Computed values of volume per atom and density, crystals that contain ruthenium

Listed below are the volume per atom and density of 11 crystals that contain ruthenium, as calculated with r2SCAN in VASP. The mean atomic mass in the table is not a calculated result. It follows directly from the formula.

```
crystal    structure  volume per atom (Å³)  mean atomic mass (u)  density (g/cm³)
RuBi3      ReO3 type                  37.5                 182.0              8.1
RuTe            Imm2                  25.0                 114.3              7.6
In2Ru    cubic Laves                  19.6                 110.2              9.4
LaRuSi3         I4mm                  18.1                  64.8              5.9
RuAs2           Pnnm                  16.9                  83.6              8.2
CdRu2    cubic Laves                  16.2                 104.8             10.8
TaRu          P4/mmm                  15.8                 141.0             14.9
Al2Ru           Fddd                  13.7                  51.7              6.2
RuSi           P2_13                  13.1                  64.6              8.2
CoRu3     Cu3Au type                  12.8                  90.5             11.8
Ru2B3       P6_3/mmc                   9.4                  46.9              8.3
```

On the whole, a larger volume per atom tends to come with a higher mean atomic mass. LaRuSi3 and TaRu go against this tendency. With a volume per atom of 18.1 Å³, LaRuSi3 is above TaRu (15.8 Å³), while the mean atomic mass of LaRuSi3, 64.8 u, is lower than that of TaRu, 141.0 u. Al2Ru and CoRu3 form a further exception: Al2Ru has the larger volume per atom of the two (13.7 Å³ against 12.8 Å³), but its mean atomic mass is lower than that of CoRu3 (51.7 u against 90.5 u). The largest volume per atom in the table belongs to RuBi3, with 37.5 Å³, and the smallest to Ru2B3, with 9.4 Å³.